**Films with (010) faces: electron affinity and band gap from calculation**

The electron affinity and band gap shown for these 14 films with (010) faces are calculated values, obtained with LDA in GPAW. The structures themselves come from an earlier relaxation with PBE.

```
crystal           crystal structure                    film  electron affinity (eV)  band gap (eV)
ZnBe3O4(010)                   Amm2                   6.8 Å                   4.333           0.43
Si4GeC(010)                      Cm                   3.6 Å                   4.441           0.82
AlGa2As3(010)                  Imm2                  18.3 Å                   4.408           0.87
Si2GeN4(010)                 P2_1/m                   7.5 Å                   5.215           0.89
SiGe(010)                      Amm2         9.9 Å, H-capped                   3.671           0.92
ZnCdHgTe3(010)                 Imm2                   6.9 Å                   4.296           1.05
AlGa3AsP3(010)                   Cm                   7.9 Å                   4.382           1.19
ScInS3(010)                      Cm                   7.6 Å                   5.212           1.30
ZnBe3TeSe2S(010)                 Cm                  11.4 Å                   4.384           1.66
BiSeCl(010)                    Pnma                   4.2 Å                   3.861           2.20
Li2AlGaO4(010)                 C2/m                   7.2 Å                   3.657           2.49
ZrHfO4(010)                  P2_1/m                   5.4 Å                   2.955           2.93
ZrO2(010)                         –  10 Å, O at the surface                   4.395           3.04
TiO2(010)                      Pbca                   4.6 Å                   5.262           3.16
```

ZrHfO4(010) has the smallest electron affinity in the set, 2.955 eV, while that of TiO2(010) is the largest, at 5.262 eV. There is no obvious trend linking band gap to electron affinity among these crystals.